**Survey of distance to the site's neighbours and change in volume per atom across point defects in crystals that contain sulfur**

For each of 11 point defects in crystals that contain sulfur, the distance to the site's neighbours and change in volume per atom given in the table were obtained from rev-vdW-DF2 calculations carried out with Quantum ESPRESSO.

```
crystal,crystal structure,defect,mean distance to neighbours (Å),change in volume (%)
WMoS4,P-6m2,"Nb-doped, +1.6% biaxial strain in the (0001) plane, cell of 24 atoms",2.45,-1.0
W2TeSe2S,P3m1,8.33% Br,2.68,0.3
MoTeS,P3m1,8.33% V,2.53,-0.1
Ge3SnSe3S,Pm,16.7% Sb,2.88,1.6
Pt3Se5S,P3m1,20% Sb,2.63,1.4
Ge2SeS,Pmn2_1,12.5% Cl,2.77,-0.7
HfSnS4,P3m1,25% As,2.82,2.0
TiPtSe2S2,P3m1,12.5% Cl,2.52,-2.8
TiMoTe2S2,P3m1,"Cl-doped, cell of 24 atoms",2.54,0.2
TaWSe3S,P3m1,"Bi-doped, cell of 24 atoms",2.99,3.1
PbSnS3,R3m,"25% In, +0.8% biaxial strain in the (0001) plane",2.53,-2.7
```

A positive relation between change in volume per atom and distance to the site's neighbours is apparent. Crystals whose change in volume per atom is larger generally have a larger distance to the site's neighbours, though not in every case. An exception is Pt3Se5S with 20% Sb. Its change in volume per atom (1.4 %) is larger than that of Ge2SeS with 12.5% Cl (-0.7 %), yet its distance to the site's neighbours, 2.63 Å, is smaller than the 2.77 Å of Ge2SeS with 12.5% Cl. Among the crystals in the table, Bi-doped TaWSe3S has the largest change in volume per atom, at 3.1 %, and TiPtSe2S2 with 12.5% Cl has the smallest change in volume per atom, at -2.8 %.